The table covers 8 films that contain zinc. Its columns give the minimum direct gap and ionisation energy. Every value comes from a calculation with PW91 in SIESTA 5.4.2. Relaxation of the structures was done first, with PBEsol.

| crystal | crystal structure | film | minimum direct gap (eV) | ionisation energy (eV) |
|---|---|---|---|---|
| VZn2BAs4(100) | I-4 | 5.3 Å | 0.40 | 4.76 |
| K4ZnAsP(11-20) | R3m | 11.3 Å | 0.72 | 2.31 |
| MgZnO2(010) | C2/m | 7.5 Å | 1.00 | 4.44 |
| ZnSnSbAs(11-20) | R3m | 4.3 Å | 1.01 | 4.86 |
| V2Zn2O7(110) | C2/m | 10.1 Å | 2.43 | 7.29 |
| MgZnCd2S4(11-20) | P3m1 | 8.0 Å | 2.49 | 6.20 |
| ScZnInO4(11-20) | R3m | 3.4 Å | 2.52 | 5.92 |
| Mg2Zn3Se2S3(11-20) | R3m | 7.9 Å | 2.91 | 6.07 |

- The ionisation energy is highest for V2Zn2O7(110) and lowest for K4ZnAsP(11-20). The values are 7.29 eV and 2.31 eV.
- Crystals with a larger minimum direct gap mostly have a higher ionisation energy as well.
- Check ScZnInO4(11-20) and V2Zn2O7(110) for yourself. ScZnInO4(11-20) has the larger minimum direct gap (2.52 eV, against 2.43 eV for V2Zn2O7(110)), yet its ionisation energy (5.92 eV) is lower than that of V2Zn2O7(110) (7.29 eV).